For 11 crystals of four elements, effective electron mass, formation energy and minimum direct gap were calculated with PBEsol, using VASP.

```
crystal	structure	electron mass (mₑ)	formation energy (eV/atom)	minimum direct gap (eV)
Zr4NiPt3Ge4	R3m	1.25	-0.9717	1.276
Rb2S3N2O3	Pm	1.22	-0.5390	1.253
RbNaH2O2	Pm	0.49	-1.3086	2.570
Mg4ZrSiO8	C2/m	0.48	-2.8915	3.248
HfSi2SnO8	Pm	0.47	-2.6170	2.301
ZrHfPb2O6	R3m	0.35	-2.6172	2.970
YAlAg2H8	I-4	0.34	-0.0390	0.823
MgZr2PbO6	P4/mmm	0.34	-2.5632	2.040
SrZr2PbS6	Pmm2	0.34	-1.3800	0.681
TaInSn2O6	Fm-3m	0.25	-1.7924	1.863
CaPb3Se2S2	R-3m	0.17	-0.9085	0.617
```

Formation energy ranges from -2.8915 eV/atom for Mg4ZrSiO8 to -0.0390 eV/atom for YAlAg2H8. Crystals with a larger minimum direct gap mostly have a lower formation energy. Zr4NiPt3Ge4 does not fit this trend. Its minimum direct gap is larger than that of SrZr2PbS6 (1.276 eV against 0.681 eV), yet its formation energy is higher (-0.9717 eV/atom against -1.3800 eV/atom). Averaged over the 7 crystals that contain oxygen, the formation energy is -2.0470 eV/atom. The remaining crystals average -0.8248 eV/atom.